For 10 crystals of three elements, the Young's modulus and transverse speed of sound were calculated with SevenNet-l3i5 using SevenNet, and the results are collected in the table below.

<table>
<tr><th>crystal</th><th>Young's modulus (GPa)</th><th>transverse speed of sound (km/s)</th></tr>
<tr><td>AlIrO4 (I4_1md)</td><td>275</td><td>3.7</td></tr>
<tr><td>HfSi5N8 (Pm)</td><td>166</td><td>3.7</td></tr>
<tr><td>Ru2SiP (Pmc2_1)</td><td>159</td><td>2.8</td></tr>
<tr><td>NbAgRu2 (Heusler)</td><td>102</td><td>1.9</td></tr>
<tr><td>Al4As3P (Cm)</td><td>86</td><td>3.2</td></tr>
<tr><td>YInP2 (P4/mmm)</td><td>77</td><td>2.4</td></tr>
<tr><td>Al3SbAs2 (C222_1)</td><td>68</td><td>2.6</td></tr>
<tr><td>Si2Sn3C (I-4m2)</td><td>66</td><td>2.2</td></tr>
<tr><td>MnCu3O4 (Fmmm)</td><td>62</td><td>2.0</td></tr>
<tr><td>InCdAg2 (Pmm2)</td><td>20</td><td>0.9</td></tr>
</table>

On the whole, the Young's modulus tends to rise with the transverse speed of sound. Compare Al3SbAs2 with NbAgRu2: the former has the higher transverse speed of sound, at 2.6 km/s against 1.9 km/s, but its Young's modulus of 68 GPa is lower than the 102 GPa of NbAgRu2. The Young's modulus ranges from 20 GPa for InCdAg2 to 275 GPa for AlIrO4.